## Carbon vacancies in crystals that contain carbon: outward shift of the neighbours and maximum shift of a host atom

For this table I ran the unnamed code with LDA on 9 carbon vacancies in crystals that contain carbon and took their outward shift of the neighbours and maximum shift of a host atom from the output.

| crystal | crystal structure | defect | mean outward shift of neighbours (Å) | max. shift of a host atom (Å) |
|---|---|---|---|---|
| Nb4P3C | P3m1 | C vacancy (site 2 of 2), cell of 47 atoms | 0.15 | 0.180 |
| Al4C3 | R-3m | C vacancy (5-fold site), cell of 27 atoms | 0.00 | 0.257 |
| Ti4VCrC4 | C2/m | C vacancy (next to 1 Cr, 3 Ti and 2 V), cell of 29 atoms | 0.06 | 0.123 |
| CaCN2 | R-3m | C vacancy, cell of 51 atoms | −0.59 | 0.594 |
| C | P6_3/mmc | C vacancy (site 2 of 2), cell of 47 atoms | 0.01 | 0.042 |
| Ta4GeC3 | P-43m | C vacancy, cell of 63 atoms | −0.14 | 0.145 |
| K2PdC2 | P-3m1 | C vacancy, cell of 29 atoms | −0.67 | 0.769 |
| Si7SnC8 | F-43m | C vacancy (next to 3 Si and 1 Sn), cell of 31 atoms | −0.03 | 0.498 |
| HfTa2C3 | Immm | C vacancy (site 1 of 2), cell of 29 atoms | 0.08 | 0.118 |

Of all the crystals here, the C vacancy in K2PdC2 has the largest maximum shift of a host atom, 0.769 Å, and the C vacancy in C the smallest maximum shift of a host atom, 0.042 Å. There is a loose tendency for crystals with a larger outward shift of the neighbours to have a smaller maximum shift of a host atom. The C vacancy in Nb4P3C and the C vacancy in C don't fit the trend. Although the C vacancy in Nb4P3C has the larger outward shift of the neighbours (0.15 Å versus 0.01 Å), its maximum shift of a host atom is larger: 0.180 Å against 0.042 Å. The same happens with the C vacancy in Al4C3 and the C vacancy in Ta4GeC3. The outward shift of the neighbours is 0.00 Å for the C vacancy in Al4C3 and −0.14 Å for the C vacancy in Ta4GeC3, so the outward shift of the neighbours of the C vacancy in Al4C3 is larger, and still the maximum shift of a host atom of the C vacancy in Al4C3 (0.257 Å) is larger than that of the C vacancy in Ta4GeC3 (0.145 Å).